**Calculated Debye temperature, bulk modulus and mean nearest-neighbour distance for crystals of four elements**

For 9 crystals of four elements, the Debye temperature, bulk modulus and mean nearest-neighbour distance were calculated with PBEsol using VASP, and the results are given below.

| crystal | elastic Debye temperature (K) | bulk modulus (GPa) | mean nearest-neighbour distance (Å) |
|---|---|---|---|
| Na3YIn2S6 (C2/m) | 332.86 | 49.9 | 2.697 |
| MgZnSi2O6 (R3) | 763.05 | 201.7 | 1.818 |
| ZrNiRuSi2 (I-4m2) | 508.91 | 197.4 | 2.433 |
| Y6AlGaC2 (Fm-3m) | 430.54 | 83.3 | 2.611 |
| ScAlGa2N4 (P2/m) | 751.20 | 230.0 | 2.090 |
| Ti2GeSnO8 (P-1) | 673.36 | 217.9 | 1.929 |
| Ba2SnPbO6 (P4/mmm) | 429.84 | 126.4 | 2.256 |
| Mg3Zn3TeSe5 (P31m) | 233.08 | 52.8 | 2.492 |
| Cd2GeSnO6 (R3) | 482.84 | 168.7 | 1.987 |

Na3YIn2S6 has the largest mean nearest-neighbour distance in the table, 2.697 Å, and MgZnSi2O6 has the smallest, 1.818 Å. Crystals with a higher bulk modulus mostly have a smaller mean nearest-neighbour distance. ScAlGa2N4 and MgZnSi2O6 break the pattern. The bulk modulus is 230.0 GPa for ScAlGa2N4 and 201.7 GPa for MgZnSi2O6, yet the mean nearest-neighbour distance of ScAlGa2N4, 2.090 Å, is larger than the 1.818 Å of MgZnSi2O6.